Here are calculated values for 6 crystals that contain oxygen, covering maximum zone-centre phonon frequency without LO shift and volume per atom, obtained with r2SCAN+SOC using the unnamed plane-wave code. The mean atomic mass column comes straight from the chemical formula rather than from the calculations.

```
crystal   structure  mean atomic mass (u)  max. phonon at Γ, no LO shift (cm⁻¹)  volume per atom (Å³)
TiO2       P4_2/nmc                 26.62                                671.00                   9.8
HfO2       P4_2/nmc                 70.16                                676.59                  11.1
ZrO2       P4_2/nmc                 41.07                                647.03                  11.3
HfSnO4        P-4m2                 60.20                                700.74                  11.3
SnO2       P4_2/nmc                 50.24                                735.99                  11.4
K2TaNbO6     P4/mmm                 44.80                                826.59                  12.7
```

K2TaNbO6 has the highest maximum zone-centre phonon frequency without LO shift in the table at 826.59 cm⁻¹, while ZrO2 has the lowest at 647.03 cm⁻¹. Crystals with a larger volume per atom tend to have a higher maximum zone-centre phonon frequency without LO shift as well, though the trend is not strict. This does not hold for ZrO2 and HfO2: the volume per atom of ZrO2 is larger (11.3 Å³ compared with 11.1 Å³), but its maximum zone-centre phonon frequency without LO shift is lower, 647.03 cm⁻¹ against 676.59 cm⁻¹. For TiO2 671.00 cm⁻¹, ZrO2 647.03 cm⁻¹, HfO2 676.59 cm⁻¹ there is no steady trend in the maximum zone-centre phonon frequency without LO shift as the group is descended.